### Computed values of minimum optical phonon frequency, volume per atom, maximum zone-centre phonon frequency without LO shift and formation energy: crystals that contain germanium

Calculations with SevenNet-l3i5 in SevenNet 0.13.0 gave the minimum optical phonon frequency, volume per atom, maximum zone-centre phonon frequency without LO shift and formation energy shown here for 7 crystals that contain germanium.

| crystal | structure | min. optical phonon at Γ (cm⁻¹) | volume per atom (Å³) | max. phonon at Γ, no LO shift (cm⁻¹) | formation energy (eV/atom) |
|---|---|---|---|---|---|
| GeBi2Te2Se2 | I-4m2 | −102.4 | 30.43 | 136.3 | −0.16 |
| Ge4TeSe3 | Cmmm | −97.4 | 23.93 | 169.6 | −0.17 |
| Ge7Pb | Pmm2 | 40.2 | 25.90 | 226.1 | 0.08 |
| CoNiPt2Ge4 | Pm | 64.6 | 15.08 | 250.0 | −0.39 |
| Pt4Si3Ge | R3m | −51.1 | 15.37 | 328.6 | −0.49 |
| Si3GeSn2P8 | Pm | −92.3 | 24.66 | 509.0 | −0.01 |
| Si3Ge2SnN8 | C2 | 119.3 | 11.32 | 924.2 | −0.42 |

- Across the table, the formation energy ranges from −0.49 eV/atom for Pt4Si3Ge to 0.08 eV/atom for Ge7Pb.
- Crystals with a larger volume per atom tend to have a higher formation energy.
- An exception is GeBi2Te2Se2: its volume per atom is larger than that of Ge7Pb (30.43 Å³ against 25.90 Å³), but its formation energy is lower (−0.16 eV/atom against 0.08 eV/atom).

Negative phonon frequencies in the table correspond to imaginary modes, and these indicate instability of the structure in this form. The calculations say nothing about whether all of these crystals can be prepared. Some are purely hypothetical.